## Crystals that contain oxygen: minimum direct gaps

For 10 crystals that contain oxygen, the minimum direct gaps were calculated with PBEsol+U in Quantum ESPRESSO and are given below. Structure relaxation was done separately, with r2SCAN, before these calculations. The mean atomic mass follows directly from the composition and is not a calculated quantity.

| crystal | structure | minimum direct gap (eV) | mean atomic mass (u) |
|---|---|---|---|
| TiGe2SnO6 | Fm-3m | 1.827 | 40.8 |
| HfZnO3 | R-3 | 4.306 | 58.4 |
| GaIn3Cd2O8 | R-3m | 0.989 | 54.8 |
| ZnWO4 | P2/c | 2.970 | 52.2 |
| Ca2TiPbO6 | Amm2 | 1.734 | 43.1 |
| MgCdMo2O8 | P2 | 2.397 | 38.1 |
| NbVO5 | Cc | 2.225 | 32.0 |
| Zn3CdO4 | P-4m2 | 0.429 | 46.6 |
| MgTiO3 | P4mm | 3.688 | 24.0 |
| ZnGeO3 | R-3 | 2.792 | 37.2 |

In the table, Zn3CdO4 has the smallest minimum direct gap, 0.429 eV, and HfZnO3 the largest, 4.306 eV. There is no clear relation between mean atomic mass and minimum direct gap in this table. Averaged over the 3 crystals that contain cadmium, the minimum direct gap is 1.272 eV, against 2.792 eV for the rest. Some of the crystals exist only on paper. The calculations do not settle which can be made.